# Computed density of states near the Fermi level, Fermi velocity and density of crystals that contain titanium

Here you will find calculated values of the density of states near the Fermi level, Fermi velocity and density for 7 crystals that contain titanium. The calculations were done with rev-vdW-DF2 in Quantum ESPRESSO.

\begin{tabular}{lrrrr}
\hline
crystal & structure & DOS within 0.2 eV of the Fermi level (states/eV per atom) & mean Fermi velocity (×10⁵ m/s) & density (g/cm³) \\
\hline
TiTe2 & CdI2 type & 0.49 & 4.178 & 6.3 \\
TiTeSe & P3m1 & 0.43 & 3.487 & 5.8 \\
TiN & rock salt & 0.42 & 7.091 & 5.4 \\
TiSe2 & CdI2 type & 0.31 & 3.783 & 5.3 \\
TiSeS & P3m1 & 0.22 & 3.484 & 4.3 \\
TiS2 & CdI2 type & 0.17 & 2.884 & 3.3 \\
TiS2 & R-3m & 0.15 & 2.900 & 3.0 \\
\hline
\end{tabular}

Ranking the crystals by density gives exactly the ranking by density of states near the Fermi level, with no exceptions.